We consider here 8 crystals of two elements, whose Drude plasma energy and formation energy were computed with PBEsol in VASP and are listed in the table that follows.

```
crystal   structure  Drude plasma energy (eV)  formation energy (eV/atom)
AlIn3        I4/mmm                    10.774                        0.10
Ga2Sn      P6_3/mmc                     9.202                        0.04
TiW3         P4/mmm                     7.201                       −0.05
Au3Pt         P-6m2                     7.188                        0.03
Fe3Ni    Cu3Au type                     5.843                        0.06
Ni3Cu         P-6m2                     5.622                        0.03
NbC         WC type                     5.499                       −0.21
CoSn         P6/mmm                     4.318                       −0.18
```

The Drude plasma energy ranges from 4.318 eV for CoSn to 10.774 eV for AlIn3. Taken as a whole, the table shows the Drude plasma energy increasing with the formation energy, albeit not in every case. Compare Fe3Ni with TiW3. With 0.06 eV/atom against −0.05 eV/atom, Fe3Ni has a higher formation energy, yet its Drude plasma energy of 5.843 eV is lower than the 7.201 eV of TiW3.